The following 9 crystals that contain platinum were calculated with rev-vdW-DF2. The program was CP2K. The table shows their volume per atom, density of states near the Fermi level, formation energy and Fermi velocity.

```
crystal   structure  volume per atom (Å³)  DOS within 0.2 eV of the Fermi level (states/eV per atom)  formation energy (eV/atom)  mean Fermi velocity (×10⁵ m/s)
TaPt2        I4/mmm                  16.2                                                      0.407                      -0.784                             5.2
NbPt2        I4/mmm                  16.3                                                      0.473                      -0.702                             4.7
VPt2           Immm                  14.5                                                      0.699                      -0.569                             4.6
Ti2PtW       P4/mmm                  15.5                                                      0.634                      -0.540                             3.9
LiPt2Ge     Heusler                  14.1                                                      0.587                      -0.468                             5.3
ZnPt3    Cu3Au type                  15.0                                                      0.880                      -0.310                             4.4
PtGe2      fluorite                  19.0                                                      0.435                      -0.273                             7.4
PtWMo2       P4/mmm                  15.6                                                      0.821                      -0.084                             6.0
Ag3Pt    Cu3Au type                  17.0                                                      0.318                       0.023                             8.9
```

On the whole, the volume per atom is smaller where the density of states near the Fermi level is higher. This is a tendency, not a law. Compare PtWMo2 and LiPt2Ge. The density of states near the Fermi level of PtWMo2 is higher, at 0.821 states/eV per atom against 0.587 states/eV per atom. Yet its volume per atom is larger: 15.6 Å³ against 14.1 Å³. The volume per atom reaches its maximum for PtGe2 and its minimum for LiPt2Ge. The two values are 19.0 Å³ and 14.1 Å³.